The table below lists the density of states near the Fermi level, volume per atom and Fermi velocity of 11 crystals that contain iridium, all calculated with PBE in SIESTA 5.4.2.

| crystal | structure | DOS within 0.2 eV of the Fermi level (states/eV per atom) | volume per atom (Å³) | mean Fermi velocity (×10⁵ m/s) |
|---|---|---|---|---|
| CoNiIrW | Pmmm | 0.7 | 12.9 | 2.5 |
| Ir3Si | Cu3Au type | 1.0 | 14.1 | 2.9 |
| NiIrSi | half-Heusler | 0.9 | 14.3 | 3.4 |
| PdIr | R-3m | 1.3 | 14.8 | 3.9 |
| Ta2AlIr | Pmmm | 0.6 | 16.4 | 4.1 |
| TaAlCoIr | P4mm | 0.6 | 14.0 | 4.3 |
| Ir3Mo | P-6m2 | 0.9 | 14.8 | 4.5 |
| Ir3W | Cu3Au type | 0.7 | 14.8 | 4.6 |
| IrTe2 | CdI2 type | 0.7 | 26.1 | 4.9 |
| PtIrWMo | Pmm2 | 0.5 | 15.2 | 5.0 |
| MgIrSb2 | R3m | 0.6 | 30.2 | 5.1 |

The largest volume per atom in the table belongs to MgIrSb2 (30.2 Å³), while CoNiIrW has the smallest (12.9 Å³). In general, the volume per atom is larger where the Fermi velocity is higher, with some exceptions. A case that does not fit is that of Ir3W and Ta2AlIr. The Fermi velocity is 4.6 ×10⁵ m/s for Ir3W and 4.1 ×10⁵ m/s for Ta2AlIr, and the volume per atom is 14.8 Å³ and 16.4 Å³, so the crystal with the higher Fermi velocity here has the smaller volume per atom. The crystals PtIrWMo and MgIrSb2 have nearly the same Fermi velocity (5.0 ×10⁵ m/s and 5.1 ×10⁵ m/s), but clearly different values of volume per atom (15.2 Å³ and 30.2 Å³). Densities from PBE are usually slightly too low, because the volumes it gives are slightly larger than measured. Not all of these crystals are necessarily obtainable in practice, since calculations like these cannot show that, and some exist only on paper.